We look at the formation energy, density and band gap of 13 crystals that contain sulfur. The numbers are calculated, not measured. The method is vdW-DF-C09, and the program is SIESTA. Mean atomic mass needs no calculation of the crystal. The formula fixes it.

| crystal | structure | formation energy (eV/atom) | mean atomic mass (u) | density (g/cm³) | band gap (eV) |
|---|---|---|---|---|---|
| Na2S | antifluorite | -1.2374 | 26 | 1.9 | 2.522 |
| MgTiS3 | P4mm | -1.2333 | 34 | 2.4 | 0.536 |
| Li2ZnSnS4 | I-42m | -1.0236 | 41 | 3.2 | 1.657 |
| FePS3 | C2/m | -0.3624 | 37 | 3.3 | 0.000 |
| GeSnS2 | Cc | -0.6543 | 64 | 4.8 | 0.800 |
| Ti2FeSeS3 | Cm | -1.3261 | 47 | 5.0 | 0.000 |
| CaSn3Se2S2 | P4/mmm | -1.0208 | 77 | 5.0 | 0.000 |
| LiBiS2 | Amm2 | -0.7690 | 70 | 5.2 | 0.621 |
| WSnTeS3 | P2_1/m | -0.4925 | 88 | 6.5 | 0.000 |
| ZrPtSe2S2 | C2/m | -0.9773 | 85 | 6.7 | 0.000 |
| Hf2TeSe2S | Cm | -1.3727 | 112 | 7.5 | 0.000 |
| Ag2PbS2 | P-3m1 | -0.3703 | 97 | 7.5 | 0.298 |
| IrSO | Cmmm | -0.7142 | 80 | 9.8 | 0.000 |

A higher density usually means a higher mean atomic mass in this table. The link is a tendency, not an exact one. Compare IrSO with WSnTeS3. The density of IrSO is higher, 9.8 g/cm³ against 6.5 g/cm³. But the mean atomic mass of IrSO is lower, 80 u against 88 u. WSnTeS3 is less dense than IrSO, even with heavier atoms. The explanation lies in how much room they take. In WSnTeS3, each atom occupies 22.56 Å³. In IrSO, each occupies 13.62 Å³. With density set by mass over volume per atom, this is the full reason.